# Volume per atom, formation energy and density of states near the Fermi level of crystals of space group P-3m1

The table below lists the volume per atom, formation energy and density of states near the Fermi level of 8 crystals of space group P-3m1, calculated with PBEsol in VASP.

| crystal | volume per atom (Å³) | formation energy (eV/atom) | DOS within 0.2 eV of the Fermi level (states/eV per atom) |
|---|---|---|---|
| YbZn2Sb2 | 24.30 | -0.454 | 0.1 |
| InAg3 | 18.18 | 0.033 | 0.3 |
| Co2RuSi6 | 13.23 | -0.496 | 0.4 |
| HfMo3N4 | 10.21 | -0.843 | 0.4 |
| CaMn2S3 | 18.18 | -0.979 | 0.4 |
| Ti2MoN3 | 9.47 | -1.424 | 0.5 |
| Mn4Sn2CN | 12.14 | -0.093 | 0.8 |
| Li2CrO2 | 8.90 | -1.510 | 0.9 |

InAg3 has the highest formation energy, 0.033 eV/atom, and Li2CrO2 the lowest, -1.510 eV/atom. As a rule, the higher the formation energy, the larger the volume per atom, though not without exceptions. CaMn2S3 and Mn4Sn2CN break the rule: Mn4Sn2CN has a higher formation energy (-0.093 eV/atom against -0.979 eV/atom) and still a smaller volume per atom (12.14 Å³ against 18.18 Å³).